**Maximum gap near the Fermi level, change in volume per atom and distance to the site's neighbours computed for point defects in crystals that contain aluminium**

For this table I ran the unnamed code with PBEsol on 8 point defects in crystals that contain aluminium and took their maximum gap near the Fermi level, change in volume per atom and distance to the site's neighbours from the output.

```
crystal       crystal structure                      defect  max. gap near the Fermi level (eV)  change in volume (%)  mean distance to neighbours (Å)
Al3Sb2P                    Imm2  Hg-doped, cell of 30 atoms                                0.89                 0.834                            2.664
Al4GaInAs2P4                 C2  Ge-doped, cell of 36 atoms                                1.00                 0.216                            2.478
GaAlAs2                      Cm  Zn-doped, cell of 36 atoms                                1.04                -0.202                            2.429
Al4GaAs5                     Cm  Cd-doped, cell of 50 atoms                                1.27                 0.681                            2.582
Ga3AlN4                    P3m1   O-doped, cell of 32 atoms                                1.92                 1.218                            2.007
AlN                    wurtzite  Na-doped, cell of 48 atoms                                3.43                 1.884                            2.203
LiAlO2                 P4_12_12                    6.25% Mg                                4.38                 1.539                            1.999
K2NaAlF6                  Fm-3m  Zn-doped, cell of 40 atoms                                6.40                 1.702                            1.928
```

The spread in distance to the site's neighbours is set by Hg-doped Al3Sb2P, at 2.664 Å, and Zn-doped K2NaAlF6, at 1.928 Å. Where the distance to the site's neighbours is larger, the maximum gap near the Fermi level is mostly smaller. Cd-doped Al4GaAs5 and Ge-doped Al4GaInAs2P4 don't fit the trend. Although Cd-doped Al4GaAs5 has the larger distance to the site's neighbours (2.582 Å versus 2.478 Å), its maximum gap near the Fermi level is larger: 1.27 eV against 1.00 eV. O-doped Ga3AlN4 and LiAlO2 with 6.25% Mg have nearly the same distance to the site's neighbours (2.007 Å and 1.999 Å), but their maximum gaps near the Fermi level differ clearly: 1.92 eV and 4.38 eV. I averaged the distance to the site's neighbours separately: 2.496 Å for the 3 crystals that contain arsenic, and 2.160 Å for the rest.